## Tantalum-doped crystals: calculated distance to the site's neighbours and substitution energy

For 19 tantalum-doped crystals, the table reports distance to the site's neighbours and substitution energy as obtained from calculations with MACE-MPA-0. These calculations were carried out in MACE.

```
crystal    crystal structure                                                               defect  mean distance to neighbours (Å)  substitution energy (eV)
NaLiNb2O6                 R3                                           Ta-doped, cell of 40 atoms                             1.92                     -1.17
ZrSiO4                 I-4m2  Ta-doped, −3.6% biaxial strain in the (001) plane, cell of 30 atoms                             1.92                      0.95
Zr3HfO8                I-42m                                           Ta-doped, cell of 48 atoms                             1.93                      1.17
ZrTi3O8                 C222                                           Ta-doped, cell of 36 atoms                             1.99                      0.26
SrZrO3                  Pnma                                           Ta-doped, cell of 40 atoms                             2.03                      1.09
Mg2Zr3O8              P6_3mc                                           Ta-doped, cell of 26 atoms                             2.03                      1.18
Ca3VAs2C               P-6m2                                           Ta-doped, cell of 28 atoms                             2.16                     -0.66
ZrTi2N3                P-3m1                                           Ta-doped, cell of 24 atoms                             2.21                      1.24
Zr3CN2                 P-3m1                                           Ta-doped, cell of 24 atoms                             2.23                      1.57
Zr4MoC5                 R-3m                                           Ta-doped, cell of 30 atoms                             2.27                      0.38
TiNbB2                  Amm2                                           Ta-doped, cell of 28 atoms                             2.43                      0.08
Co                       hcp                                           Ta-doped, cell of 36 atoms                             2.56                     -0.04
NbNi3                   Pmmn                                           Ta-doped, cell of 32 atoms                             2.61                     -0.26
VFeRu2               Heusler                                           Ta-doped, cell of 32 atoms                             2.65                     -0.14
TiMo7                   Cmmm                                           Ta-doped, cell of 32 atoms                             2.75                      0.22
TiSi                    Cmmm                                           Ta-doped, cell of 32 atoms                             2.79                      0.66
NbAl3                 I4/mmm                                           Ta-doped, cell of 36 atoms                             2.80                      0.36
PbTe               rock salt                                           Ta-doped, cell of 32 atoms                             2.91                      2.04
Zr2Ni                 I4/mcm                                           Ta-doped, cell of 24 atoms                             3.13                      0.42
```

Knowing the substitution energy of a crystal in this table says little about its distance to the site's neighbours. Each defect is taken as neutral. Its energy is defined for atoms exchanged with the pure elements.